### Crystals of space group R-3c: band gaps

This table gathers calculated band gaps for 10 crystals of space group R-3c. The calculations were done in GPAW with TASK. The calculations start from structures that had already been relaxed with PBEsol. The column with the mean atomic mass needs no calculation, since the formula fixes it.

| crystal | band gap (eV) | mean atomic mass (u) |
|---|---|---|
| Ga2O3 | 4.380 | 37.49 |
| AlH3 | 4.674 | 7.50 |
| CdCO3 | 4.770 | 34.48 |
| YAlO3 | 6.541 | 32.78 |
| GaF3 | 7.378 | 31.68 |
| InF3 | 6.707 | 42.95 |
| Al2O3 | 8.586 | 20.39 |
| In2O3 | 2.717 | 55.53 |
| SO3 | 2.583 | 20.01 |
| AlCl3 | 5.454 | 33.33 |

The largest band gap belongs to Al2O3 (8.586 eV). The smallest band gap belongs to SO3 (2.583 eV). For these crystals, the mean atomic mass and the band gap seem to vary independently of each other. The mean atomic mass is almost identical for Al2O3 and SO3, 20.39 u against 20.01 u, yet their band gaps differ clearly, 8.586 eV against 2.583 eV.